**A table of band gaps for crystals of space group C2/m**

For 9 crystals of space group C2/m, the following table gives the band gaps as calculated with G0W0@PBE in VASP. All calculations start from crystal structures relaxed with PBEsol. Keep in mind that the mean atomic mass column is taken from the formula, not from the calculations.

| crystal | band gap (eV) | mean atomic mass (u) |
|---|---|---|
| Si | 0.698 | 28.09 |
| Ti3SiO8 | 2.893 | 24.97 |
| In2Ge2O7 | 3.663 | 44.26 |
| Sr2PtSeO6 | 3.919 | 54.53 |
| Hf3SiO8 | 4.388 | 57.63 |
| Li5NbO5 | 5.086 | 18.87 |
| Sc2Ti2O7 | 5.722 | 27.06 |
| TaAlO4 | 6.218 | 45.32 |
| Li4BrCl3 | 8.086 | 26.75 |

The band gap ranges from 0.698 eV for Si up to 8.086 eV for Li4BrCl3. The mean atomic mass does not follow the band gap in any obvious way across this set of crystals.